Using Quantum ESPRESSO with PBEsol, I obtained formation energy, volume per atom, band gap and Young's modulus for 13 crystals that contain strontium. These are listed in the table.

\begin{tabular}{lrrrr}
\hline
crystal & formation energy (eV/atom) & volume per atom (Å³) & band gap (eV) & Young's modulus (GPa) \\
\hline
Sr3Ga (Fm-3m) & -0.01 & 35.874 & 0.0 & 15 \\
Sr3Ca (Cu3Au type) & 0.01 & 48.910 & 0.0 & 17 \\
CsSrCl3 (Cmcm) & -2.36 & 33.200 & 5.3 & 21 \\
NaSrP (P4/nmm) & -0.63 & 32.060 & 0.3 & 29 \\
SrLa3 (Cu3Au type) & 0.13 & 37.280 & 0.0 & 35 \\
Sr2Hg (I4/mmm) & -0.42 & 36.913 & 0.0 & 35 \\
SrCa2AsBr3 (P4/mmm) & -1.90 & 30.497 & 1.2 & 56 \\
Sr3GeSe4 (Pm-3m) & -1.54 & 28.027 & 1.0 & 71 \\
BaSr2Al3Si3H3 (R3) & -0.48 & 19.052 & 0.5 & 101 \\
SrCaPd4P4 (Cmmm) & -0.90 & 16.744 & 0.0 & 143 \\
SrCaFe4As4 (Cmmm) & -0.56 & 16.462 & 0.0 & 147 \\
BaSrNiMoO6 (F-43m) & -2.29 & 12.344 & 0.6 & 196 \\
SrCaTi2O6 (Fm-3m) & -3.24 & 11.579 & 1.9 & 286 \\
\hline
\end{tabular}

Sorting by Young's modulus shows a tendency: the crystals with a higher Young's modulus mostly have a smaller volume per atom. An exception is SrLa3: its Young's modulus (35 GPa) is higher than that of CsSrCl3 (21 GPa), yet its volume per atom (37.280 Å³) is larger than that of CsSrCl3 (33.200 Å³). I find the highest Young's modulus for SrCaTi2O6 (286 GPa) and the lowest for Sr3Ga (15 GPa).